Crystals that contain nickel: elastic constant C44, bulk modulus, density of states at the Fermi level and shear modulus

For 11 crystals that contain nickel, the elastic constant C44, bulk modulus, density of states at the Fermi level and shear modulus were computed at the PBEsol level with the unnamed plane-wave code. The results are collected in the table.

| crystal | C44 (GPa) | bulk modulus (GPa) | DOS at the Fermi level (states/eV per atom) | shear modulus (GPa) |
|---|---|---|---|---|
| Ni4N (Pm-3m) | 46.8 | 235.9 | 1.512 | 72 |
| MnNi3 (Cu3Au type) | 150.8 | 206.6 | 1.057 | 109 |
| MgCoNi2C (P4/mmm) | 82.3 | 202.1 | 0.690 | 92 |
| FeNi (P4/mmm) | 145.8 | 206.0 | 0.627 | 103 |
| HfNi2 (cubic Laves) | 101.9 | 197.5 | 0.601 | 94 |
| Ni2AgSn (Heusler) | 82.5 | 158.9 | 0.544 | 34 |
| ZnIn2Ni (P-3m1) | 22.7 | 77.2 | 0.509 | 24 |
| ZnNiGe2 (P-3m1) | 43.1 | 100.8 | 0.399 | 41 |
| ZnNiPb2 (P-3m1) | 36.5 | 69.0 | 0.392 | 28 |
| ZnNiSn2 (P-3m1) | 47.0 | 87.6 | 0.384 | 40 |
| NiSi2 (fluorite) | 76.2 | 159.5 | 0.290 | 53 |

The highest density of states at the Fermi level in the table is found for Ni4N (1.512 states/eV per atom), the lowest for NiSi2 (0.290 states/eV per atom). Crystals with a higher bulk modulus tend to have a higher density of states at the Fermi level as well. Against this trend, the density of states at the Fermi level of NiSi2 (0.290 states/eV per atom) is lower than that of ZnIn2Ni (0.509 states/eV per atom), even though the bulk modulus of NiSi2 (159.5 GPa) is higher than that of ZnIn2Ni (77.2 GPa). Averaged over the 4 crystals that contain zinc, the density of states at the Fermi level is 0.421 states/eV per atom. For the other crystals the average is 0.760 states/eV per atom. In the series ZnNiGe2 0.399 states/eV per atom, ZnNiSn2 0.384 states/eV per atom, ZnNiPb2 0.392 states/eV per atom, a single element is replaced by the next one down its group, but the density of states at the Fermi level does not change in one direction throughout.